Calculated surface energy, work function and mean nearest-neighbour distance are given for 19 films with (100) faces. The calculations were done with PBE in CP2K 2026.2.

\begin{tabular}{lrrrrr}
\hline
crystal & crystal structure & film & surface energy (J/m²) & work function (eV) & mean nearest-neighbour distance (Å) \\
\hline
GeSn(100) & Fmmm & 8.2 Å & 0.42 & 4.11 & 2.751 \\
Ag3Sn(100) & Pmmn & 4.9 Å & 0.60 & 4.36 & 2.987 \\
CoNiSiGe(100) & P2\_1 & 9.0 Å & 0.87 & 4.37 & 2.341 \\
NbRuO4(100) & Cmmm & 9.7 Å & 1.06 & 4.91 & 1.965 \\
HfSiO(100) & P4/nmm & 6.5 Å & 1.07 & 4.32 & 2.215 \\
NiPtGe2(100) & Pmn2\_1 & 7.2 Å & 1.24 & 4.69 & 2.423 \\
MoSiO4(100) & Cmmm & 9.5 Å & 1.34 & 6.18 & 1.835 \\
RuO2(100) & rutile & 11.2 Å & 1.38 & 5.75 & 1.943 \\
PtGe2(100) & Pnnm & 5.8 Å & 1.44 & 4.62 & 2.468 \\
CoNi2PtSi4(100) & P2\_1/m & 7.7 Å & 1.66 & 5.15 & 2.302 \\
PdIrSi2(100) & Pmn2\_1 & 5.2 Å & 1.79 & 4.84 & 2.376 \\
Al4RuOs(100) & C2/m & 8.4 Å & 1.87 & 3.19 & 2.604 \\
HfV3(100) & Cmmm & 9.2 Å & 1.89 & 3.29 & 2.465 \\
CoNiSi2(100) & P2\_1 & 8.8 Å & 1.95 & 4.96 & 2.275 \\
NiSi(100) & Pnma & 7.6 Å & 2.13 & 4.73 & 2.290 \\
TiNiGe(100) & Pnma & 12.3 Å & 2.19 & 2.81 & 2.403 \\
TaV(100) & Cmmm & 9.6 Å & 2.40 & 3.64 & 2.625 \\
TaNbN(100) & P4/nmm & 4.7 Å & 2.42 & 3.79 & 2.075 \\
OsB2(100) & Pmmn & 8.7 Å & 2.48 & 5.13 & 1.891 \\
\hline
\end{tabular}

- Of all entries, the mean nearest-neighbour distance of Ag3Sn(100) is largest (2.987 Å). That of MoSiO4(100) is smallest (1.835 Å).
- Crystals with a larger work function mostly have a smaller mean nearest-neighbour distance. This is a tendency, not a strict rule.
- Ag3Sn(100) is an exception. Its work function is larger than that of TiNiGe(100) (4.36 eV against 2.81 eV). Yet its mean nearest-neighbour distance, 2.987 Å, is larger than that of TiNiGe(100), 2.403 Å.
- Compare Ag3Sn(100) and CoNiSiGe(100). Their work function is close (4.36 eV, 4.37 eV). Their mean nearest-neighbour distance clearly differs (2.987 Å, 2.341 Å).